**Results for crystals that contain tungsten: effective electron mass and effective hole mass**

For 8 crystals that contain tungsten, effective electron mass and effective hole mass were calculated with LAK using VASP 6.6.1. The results are given below.

```
crystal	electron mass (mₑ)	hole mass (mₑ)
WMoPb2O8 (I-4)	1.2	1.5
V4WMoO16 (C2)	1.0	1.9
Na2WSnO6 (R-3)	0.7	3.5
WPb2O5 (C2/m)	1.1	2.0
WPbO4 (I4_1/a)	1.0	1.5
V2WO8 (Cmm2)	0.9	1.9
Li2WSnO6 (R3)	0.9	2.6
WPb2TeO8 (I-4)	1.3	1.6
```

Of the crystals in the table, 4 contain lead. Their mean effective hole mass is 1.6 mₑ, compared with 2.5 mₑ for the others. Effective electron mass and effective hole mass tend to move in opposite directions in this table. WPb2O5 and V4WMoO16 deviate from this tendency. WPb2O5 has the larger effective electron mass of the two (1.1 mₑ against 1.0 mₑ), yet its effective hole mass is larger than that of V4WMoO16 (2.0 mₑ against 1.9 mₑ).